### Table of net spin moment per atom and degree of spin polarisation near the Fermi level, crystals of three elements

Calculated values of net spin moment per atom and degree of spin polarisation near the Fermi level for 18 crystals of three elements follow. Method: PBE. Program: CP2K 2026.2. Structures: relaxed with PBEsol before these calculations.

| crystal | structure | net moment per atom (μB) | degree of spin polarisation (%) |
|---|---|---|---|
| MgCrSi | C2 | 0.19 | 29 |
| SrCo2As2 | I4/mmm | 0.19 | 28 |
| Mg3Cu2O5 | R-3m | 0.20 | 100 |
| Mg4ReN4 | P-43m | 0.23 | 34 |
| Ru4SiGe | P-6m2 | 0.25 | 30 |
| CrMoN2 | P-6m2 | 0.33 | 46 |
| CrMoC2 | R-3m | 0.42 | 26 |
| Ga2FeTe4 | P-42m | 0.56 | 51 |
| Mn3AlN | Pm-3m | 0.59 | 26 |
| MnGa2Cu | P4/mmm | 0.62 | 22 |
| Fe3RuSn4 | R3 | 0.64 | 63 |
| KFe2Sb2 | I4/mmm | 0.84 | 3 |
| MnPtTe2 | Imm2 | 0.89 | 4 |
| MnCuAs | Pmm2 | 1.02 | 11 |
| FeRu2Sn | Heusler | 1.03 | 67 |
| MnCuTe2 | P4/mmm | 1.06 | 5 |
| MnGa2Fe | P4/mmm | 1.09 | 63 |
| Mn3AlNi4 | Im-3m | 1.65 | 48 |

Sorting by the net spin moment per atom gives no recognizable order in the degree of spin polarisation near the Fermi level.